The table holds calculated Drude plasma energy, c-axis product of resistivity and mean free path and density. It covers 12 crystals of space group P4/mmm that contain tungsten. The method is PBEsol, and the program is VASP 6.6.1. The mean atomic mass is not a result of the calculations. It follows from the formula.

| crystal | mean atomic mass (u) | Drude plasma energy (eV) | c-axis product of resistivity and mean free path (×10⁻¹⁶ Ω m²) | density (g/cm³) |
|---|---|---|---|---|
| Ti3W | 81.86 | 5.82 | 9.01 | 8.42 |
| VWGe4 | 87.55 | 3.51 | 41.71 | 9.96 |
| NbWGe4 | 94.54 | 3.92 | 42.39 | 10.20 |
| TaAl2W | 104.69 | 6.39 | 9.21 | 11.04 |
| TaWGe4 | 109.22 | 4.06 | 39.89 | 11.79 |
| WMo2 | 125.25 | 7.94 | 6.52 | 13.44 |
| Ru2WMo | 120.48 | 8.69 | 5.69 | 13.84 |
| FeW | 119.84 | 4.48 | 10.87 | 14.85 |
| CoW | 121.39 | 6.44 | 8.82 | 15.83 |
| NbW3 | 161.11 | 7.29 | 8.88 | 16.65 |
| TaW | 182.39 | 6.97 | 9.76 | 17.89 |
| AgIr2W | 169.04 | 7.13 | 8.52 | 18.57 |

The c-axis product of resistivity and mean free path ranges from 5.69 ×10⁻¹⁶ Ω m² for Ru2WMo to 42.39 ×10⁻¹⁶ Ω m² for NbWGe4. Crystals with a larger c-axis product of resistivity and mean free path mostly have a lower Drude plasma energy. Compare TaW with Ti3W. The c-axis product of resistivity and mean free path of TaW, 9.76 ×10⁻¹⁶ Ω m², is larger than the 9.01 ×10⁻¹⁶ Ω m² of Ti3W. The Drude plasma energy of TaW, 6.97 eV, is higher than the 5.82 eV of Ti3W. This goes against the tendency.